**Table of mean nearest-neighbour distance, density and band gap for crystals that contain selenium**

Below are the mean nearest-neighbour distance, density and band gap for 16 crystals that contain selenium. I obtained every value from PBEsol calculations run in VASP.

```
crystal       structure  mean nearest-neighbour distance (Å)  density (g/cm³)  band gap (eV)
Mg2SnSe3           Immm                                2.746            4.947            0.5
NaLaTi2Se6       P4/mmm                                2.653            5.061            0.0
GaInTeSe           Ima2                                2.691            6.101            0.0
Mg3TeSe2          P-3m1                                2.782            4.505            0.5
CdHg3Te2Se2          Pm                                2.696            7.402            0.0
K4SrSe2I2        P4/mmm                                3.183            2.671            1.7
Zn4PbSe5         I4/mmm                                2.593            6.950            0.0
NaLiTaNbSe6          R3                                2.522            5.706            0.4
Ge3Sn2Te2Se3        R3m                                2.822            6.196            0.2
BaHfSe2             R3m                                2.674            5.818            0.0
Mg3ZnSe3S          Amm2                                2.487            4.308            1.3
Sn4TeSe2S          C2/m                                2.951            6.161            0.0
Ge3SeS2            Immm                                2.678            5.030            0.0
YTaSe4            P-4m2                                2.681            6.859            0.0
NaScSe2            R-3m                                2.766            4.173            1.1
K2ZrWSe6         P4/mmm                                2.726            5.197            0.0
```

I see a general tendency for a higher density to go with a smaller band gap. The trend fails for Ge3Sn2Te2Se3 and NaLaTi2Se6. Ge3Sn2Te2Se3 leads in density, 6.196 g/cm³ to 5.061 g/cm³, and yet its band gap of 0.2 eV is larger than the 0.0 eV of NaLaTi2Se6.